### Crystals of space group R-3: mean nearest-neighbour distance, minimum optical phonon frequency and band gap

This entry collects mean nearest-neighbour distance, minimum optical phonon frequency and band gap of 6 crystals of space group R-3. We calculated everything with HSE06+D3, using VASP. For the mean atomic mass, the formula is all we need, so it isn't a result of the calculations.

```
crystal   mean nearest-neighbour distance (Å)  min. optical phonon at Γ (cm⁻¹)  mean atomic mass (u)  band gap (eV)
S                                      2.0443                            65.85                  32.1          3.432
AsCl3                                  2.1854                            29.27                  45.3          5.097
Cu2GeCl6                               2.2622                            47.12                  45.8          2.096
Cu2SnCl6                               2.2789                            59.49                  50.9          2.312
ZrCu2Cl6                               2.2803                            49.48                  47.9          3.061
Se                                     2.3442                            60.12                  79.0          2.421
```

Mean atomic mass and minimum optical phonon frequency look unrelated in this set, at least as far as we can tell from the table.